Effective electron mass, effective hole mass, mean nearest-neighbour distance and density in a set of crystals of space group P3m1 that contain sulfur

For 8 crystals of space group P3m1 that contain sulfur, the table gives the effective electron mass, effective hole mass, mean nearest-neighbour distance and density. These values come from calculations with LDA, carried out in GPAW.

| crystal | electron mass (mₑ) | hole mass (mₑ) | mean nearest-neighbour distance (Å) | density (g/cm³) |
|---|---|---|---|---|
| Al4SeS3 | 0.489 | 0.51 | 2.3308 | 2.71 |
| Al3Ga5S8 | 0.599 | 0.49 | 2.3151 | 3.42 |
| LiInS2 | 0.162 | 0.72 | 2.3716 | 3.58 |
| MgBeHgS3 | 0.192 | 0.55 | 2.2594 | 4.58 |
| CdZnS2 | 0.139 | 0.39 | 2.3562 | 4.78 |
| WMoTeS3 | 0.537 | 0.88 | 2.4371 | 7.53 |
| W3MoSe6S2 | 0.669 | 1.08 | 2.4668 | 8.71 |
| W3MoSe7S | 0.461 | 0.98 | 2.4862 | 8.91 |

The density and the mean nearest-neighbour distance tend to move together. A higher density usually comes with a larger mean nearest-neighbour distance, but not in every case. One exception is MgBeHgS3 compared with Al4SeS3. Although the density of MgBeHgS3 is higher, at 4.58 g/cm³ against 2.71 g/cm³, its mean nearest-neighbour distance of 2.2594 Å is smaller than the 2.3308 Å of Al4SeS3. Grouping by whether they contain molybdenum, we find a mean density of 8.38 g/cm³ for the 3 that do and 3.81 g/cm³ for those that do not. It is usual for LDA to give slightly smaller volumes than measured. The densities are then slightly too high. It should be said that such calculations cannot tell us whether each of these crystals can actually be made. Some are known only on paper.